Here we compare 9 films with (100) faces. For each, the table gives the surface energy and mean nearest-neighbour distance. These were calculated with r2SCAN, using the unnamed code.

```json
[
  {"crystal": "ZrGeO4(100)", "crystal structure": "C2/m", "film": "16.9 Å", "surface energy (J/m²)": 0.683, "mean nearest-neighbour distance (Å)": 1.848},
  {"crystal": "MgZnO2(100)", "crystal structure": "Cmmm", "film": "3.9 Å", "surface energy (J/m²)": 3.218, "mean nearest-neighbour distance (Å)": 1.910},
  {"crystal": "GaNiPdAs(100)", "crystal structure": "Pmn2_1", "film": "3.5 Å", "surface energy (J/m²)": 1.047, "mean nearest-neighbour distance (Å)": 2.298},
  {"crystal": "Zn4TeSe2S(100)", "crystal structure": "I-42m", "film": "8.5 Å", "surface energy (J/m²)": 0.913, "mean nearest-neighbour distance (Å)": 2.333},
  {"crystal": "PtSi(100)", "crystal structure": "Pnma", "film": "8.4 Å", "surface energy (J/m²)": 1.627, "mean nearest-neighbour distance (Å)": 2.380},
  {"crystal": "AuSnAs(100)", "crystal structure": "C2", "film": "6.7 Å", "surface energy (J/m²)": 0.436, "mean nearest-neighbour distance (Å)": 2.533},
  {"crystal": "InAgSe2(100)", "crystal structure": "P4/nmm", "film": "3.9 Å", "surface energy (J/m²)": 0.123, "mean nearest-neighbour distance (Å)": 2.559},
  {"crystal": "In3Ru(100)", "crystal structure": "P4_2/mnm", "film": "7.0 Å", "surface energy (J/m²)": 1.463, "mean nearest-neighbour distance (Å)": 2.590},
  {"crystal": "ThNi(100)", "crystal structure": "Pnma", "film": "13.9 Å", "surface energy (J/m²)": 1.514, "mean nearest-neighbour distance (Å)": 2.742}
]
```

The mean nearest-neighbour distance and the surface energy show no clear relation in this table.